### Screening results: bulk modulus, density of states near the Fermi level and elastic constant C44 for crystals that contain lithium

Using GPAW 26.7.0 with PBEsol, we computed the bulk modulus, density of states near the Fermi level and elastic constant C44 for a set of 11 crystals that contain lithium, listed in the table that follows.

```json
[
  {"crystal": "Li5Al4", "structure": "P-3m1", "bulk modulus (GPa)": 44, "DOS within 0.2 eV of the Fermi level (states/eV per atom)": 0.1, "C44 (GPa)": 34},
  {"crystal": "LiPb", "structure": "P4/mmm", "bulk modulus (GPa)": 37, "DOS within 0.2 eV of the Fermi level (states/eV per atom)": 0.3, "C44 (GPa)": 18},
  {"crystal": "Li3Ag", "structure": "I4/mmm", "bulk modulus (GPa)": 29, "DOS within 0.2 eV of the Fermi level (states/eV per atom)": 0.4, "C44 (GPa)": 23},
  {"crystal": "Li3Au", "structure": "Cu3Au type", "bulk modulus (GPa)": 36, "DOS within 0.2 eV of the Fermi level (states/eV per atom)": 0.3, "C44 (GPa)": 24},
  {"crystal": "LiCd", "structure": "Fd-3m", "bulk modulus (GPa)": 43, "DOS within 0.2 eV of the Fermi level (states/eV per atom)": 0.3, "C44 (GPa)": 38},
  {"crystal": "Li3Pd", "structure": "I4/mmm", "bulk modulus (GPa)": 39, "DOS within 0.2 eV of the Fermi level (states/eV per atom)": 0.3, "C44 (GPa)": 32},
  {"crystal": "LiLa", "structure": "CsCl type", "bulk modulus (GPa)": 22, "DOS within 0.2 eV of the Fermi level (states/eV per atom)": 1.6, "C44 (GPa)": 25},
  {"crystal": "LiIn2Pt", "structure": "Heusler", "bulk modulus (GPa)": 100, "DOS within 0.2 eV of the Fermi level (states/eV per atom)": 0.2, "C44 (GPa)": 63},
  {"crystal": "Li3Au", "structure": "Fm-3m", "bulk modulus (GPa)": 37, "DOS within 0.2 eV of the Fermi level (states/eV per atom)": 0.3, "C44 (GPa)": 28},
  {"crystal": "Li2InCd", "structure": "F-43m", "bulk modulus (GPa)": 43, "DOS within 0.2 eV of the Fermi level (states/eV per atom)": 0.3, "C44 (GPa)": 46},
  {"crystal": "LiGa2Ir", "structure": "Heusler", "bulk modulus (GPa)": 142, "DOS within 0.2 eV of the Fermi level (states/eV per atom)": 0.4, "C44 (GPa)": 89}
]
```

Sorting the table by elastic constant C44 shows that the bulk modulus mostly increases along with it, in the sense that a higher elastic constant C44 tends to go with a higher bulk modulus. An exception to this trend shows up with LiLa and LiPb. Although LiLa has the higher elastic constant C44 of the two (25 GPa against 18 GPa), its bulk modulus is lower, at 22 GPa against 37 GPa. The highest bulk modulus belongs to LiGa2Ir and the lowest bulk modulus to LiLa, with 142 GPa and 22 GPa respectively.